Computed band gap, formation energy and density of crystals that contain fluorine

The table lists 12 crystals that contain fluorine with their band gap, formation energy and density. All values were calculated with PBEsol in GPAW.

| crystal | structure | band gap (eV) | formation energy (eV/atom) | density (g/cm³) |
|---|---|---|---|---|
| TaTeF2 | P4/mmm | 0.0 | -1.662 | 6.57 |
| NbAsF | Cmmm | 0.0 | -1.109 | 6.18 |
| Cu2IF | P3m1 | 0.0 | -0.443 | 6.08 |
| K4Mg3NiF12 | Im-3m | 1.8 | -3.001 | 3.37 |
| CsPbF3 | cubic perovskite | 2.5 | -2.479 | 5.95 |
| Rb4TiPtF12 | P-3m1 | 2.7 | -2.714 | 4.66 |
| CaZnF4 | I4_1/a | 5.2 | -3.101 | 3.98 |
| K2MgZnF6 | Fm-3m | 5.5 | -2.917 | 3.62 |
| LaSc2F9 | Cmmm | 6.1 | -3.926 | 2.88 |
| CsSrF3 | R-3c | 6.4 | -3.412 | 4.38 |
| BaF2 | Pnma | 7.0 | -3.837 | 5.50 |
| CsRbHfF6 | P3m1 | 7.3 | -3.424 | 5.15 |

Of all entries, TaTeF2 has the highest density (6.57 g/cm³). At the other end stands LaSc2F9, with 2.88 g/cm³. A trend is visible. Crystals with a higher density mostly show a higher formation energy. Compare BaF2 and K2MgZnF6. The density of BaF2 is higher, at 5.50 g/cm³ against 3.62 g/cm³. Yet its formation energy is lower: -3.837 eV/atom against -2.917 eV/atom.

We should keep in mind that PBEsol usually underestimates band gaps compared with measurement.